# Computed defect formation energy, maximum shift of a host atom and outward shift of the neighbours of point defects in crystals that contain cadmium

For 14 point defects in crystals that contain cadmium, the defect formation energy, maximum shift of a host atom and outward shift of the neighbours were computed with PBE in VASP. The table shows them.

```
crystal,crystal structure,defect,defect formation energy (eV),max. shift of a host atom (Å),mean outward shift of neighbours (Å)
ZnCdTe2,R3m,"Te vacancy (next to 1 Cd and 3 Zn), cell of 27 atoms",2.5,1.561,0.01
Cd5HgSe4S2,P3m1,"S vacancy (next to 4 Cd), cell of 35 atoms",2.5,0.746,-0.03
HgCdSe2,P3m1,"Hg-on-Cd antisite, cell of 36 atoms",0.8,0.022,0.02
ZnCd2Te3,P3m1,"Zn vacancy (site 2 of 2), cell of 35 atoms",2.4,0.318,-0.03
Cd2TeS,P-4m2,"Te vacancy, cell of 31 atoms",2.1,0.811,-0.12
AlInCdO4,R3m,"Al vacancy, cell of 27 atoms",11.2,0.253,0.21
Mg3CdTe4,P-43m,"Cd-on-Mg antisite, cell of 32 atoms",0.8,0.045,0.04
Cd5Se2S3,R3m,"Cd vacancy (site 5 of 5), cell of 29 atoms",3.8,0.209,-0.05
MgCd5Te3S3,Pm,"S vacancy (next to 2 Cd and 2 Mg), cell of 23 atoms",3.0,0.755,-0.07
Al2Cd,I4/mmm,"Al-on-Cd antisite, cell of 27 atoms",-0.3,0.050,-0.04
MgZn2CdS4,P3m1,"Zn vacancy (site 1 of 2), cell of 31 atoms",4.1,0.147,0.09
Mg2Cd4Se3S3,P-3m1,"Cd-on-Mg antisite, cell of 36 atoms",1.8,0.077,0.07
BaCd2SeC,P3m1,"Cd vacancy (3-fold site), −1% biaxial strain in the (0001) plane, cell of 29 atoms",1.2,0.259,0.26
HgCdTe2,P1,"Hg vacancy (2-fold site), cell of 23 atoms",0.8,1.031,0.54
```

The maximum shift of a host atom does not follow the outward shift of the neighbours in any clear way in this set. The outward shift of the neighbours is largest for the Hg vacancy in HgCdTe2 (0.54 Å) and smallest for the Te vacancy in Cd2TeS (-0.12 Å).

The energies given are for neutral defects, and the atoms added or removed are exchanged with the pure elements.